Table of volume per atom, bulk modulus and estimated Vickers hardness for crystals of space group P3m1

Below are 12 crystals of space group P3m1 with their volume per atom, bulk modulus and estimated Vickers hardness. I computed every value in UPET at the PET-MAD-S 1.6 level.

| crystal | volume per atom (Å³) | bulk modulus (GPa) | estimated Vickers hardness (GPa) |
|---|---|---|---|
| GaIn2Sb3 | 33.02 | 44.27 | 3 |
| In8Sb3As2P3 | 29.66 | 53.26 | 4 |
| In3SbP2 | 28.57 | 55.60 | 4 |
| Al3SbAs2 | 25.04 | 60.88 | 5 |
| GaIn5SbP5 | 26.14 | 61.58 | 4 |
| InBSbAs | 22.97 | 66.59 | 6 |
| GaAlAs2 | 22.89 | 67.32 | 6 |
| Si5GeSn2 | 23.59 | 68.31 | 5 |
| Si2Ge2SnC | 19.45 | 86.47 | 8 |
| Ga2BP3 | 17.23 | 100.17 | 10 |
| Al4In2PN5 | 13.42 | 152.86 | 9 |
| B3AsPN | 10.46 | 188.31 | 15 |

The volume per atom is largest for GaIn2Sb3, at 33.02 Å³, and smallest for B3AsPN, at 10.46 Å³. As a rule, the volume per atom is smaller where the estimated Vickers hardness is higher, though not in every case. Ga2BP3 has a higher estimated Vickers hardness than Al4In2PN5 (10 GPa against 9 GPa), yet its volume per atom is larger (17.23 Å³ against 13.42 Å³). Averaged over the 6 crystals that contain antimony, the volume per atom is 27.57 Å³. For the rest it is 17.84 Å³.